**Calculated density of states near the Fermi level and mean nearest-neighbour distance of sheets that contain vanadium**

Listed below are 19 sheets that contain vanadium together with their density of states near the Fermi level and mean nearest-neighbour distance. These values were obtained from calculations with PBEsol performed in GPAW.

| crystal | DOS within 0.2 eV of the Fermi level (states/eV per atom) | mean nearest-neighbour distance (Å) |
|---|---|---|
| VMoTe2Se2 | 0.492 | 2.557 |
| VSnSe3S | 0.420 | 2.448 |
| VGeSe2S2 | 0.360 | 2.392 |
| TiVO4 | 0.566 | 1.940 |
| VAlTe4 | 0.573 | 2.710 |
| VMo2Se2S4 | 0.508 | 2.386 |
| V2Te3S | 0.653 | 2.495 |
| TiVTe4 | 0.596 | 2.700 |
| ZrVS4 | 0.532 | 2.408 |
| VAlTe2Se2 | 0.447 | 2.544 |
| HfVTe4 | 0.532 | 2.745 |
| NbVSe2S2 | 0.618 | 2.420 |
| VWTe4 | 0.587 | 2.671 |
| V2FeO6 | 0.681 | 1.914 |
| VSeS | 0.492 | 2.381 |
| YVS6 | 0.391 | 2.279 |
| TiVS4 | 0.549 | 2.356 |
| VBrO | 0.800 | 2.138 |
| ZrVSe2S2 | 0.517 | 2.451 |

Of the crystals in the table, HfVTe4 had the largest mean nearest-neighbour distance, at 2.745 Å, and V2FeO6 the smallest, at 1.914 Å. Within this set of crystals, the mean nearest-neighbour distance and the density of states near the Fermi level showed no clear connection.